Calculated mean nearest-neighbour distance, minimum direct gap and ionisation energy of films with (010) faces

In what follows, 13 films with (010) faces are compared by their mean nearest-neighbour distance, minimum direct gap and ionisation energy, all calculated with PBEsol in VASP.

```
crystal           crystal structure    film  mean nearest-neighbour distance (Å)  minimum direct gap (eV)  ionisation energy (eV)
LaYO3(010)                   P2_1/m   3.8 Å                               2.1742                      3.5                    4.67
SrSnS3(010)                    Pnma   3.9 Å                               2.4872                      2.6                    6.52
NaNO2(010)                     Imm2   5.4 Å                               1.5240                      2.5                    6.36
TlBS3(010)                   P2_1/c   5.9 Å                               2.1340                      2.4                    4.76
ZrO2(010)                    P2_1/c  10.4 Å                               2.0352                      2.1                    3.60
MgPbS2(010)                    Pmmn  14.2 Å                               2.6515                      1.5                    4.59
Al2Ga3Sb4As(010)                 Cm   4.3 Å                               2.5347                      1.4                    5.02
MgZn2CdO4(010)                   Cm   8.3 Å                               1.9534                      1.3                    5.74
GaIn2AsP2(010)                 Imm2   8.2 Å                               2.4678                      1.0                    5.01
CdBiS2Br(010)                  C2/m   6.0 Å                               2.5942                      1.0                    5.55
MgZnO2(010)                    C2/m   7.5 Å                               2.0375                      0.9                    4.80
Al2B2SbAs3(010)                  Cm   7.4 Å                               2.1878                      0.8                    4.87
Al3SbAsP(010)                    Cm   6.1 Å                               2.4226                      0.3                    5.31
```

In this table the mean nearest-neighbour distance and the minimum direct gap show no clear relation. The 4 crystals that contain arsenic have a mean minimum direct gap of 0.9 eV, the others one of 2.0 eV.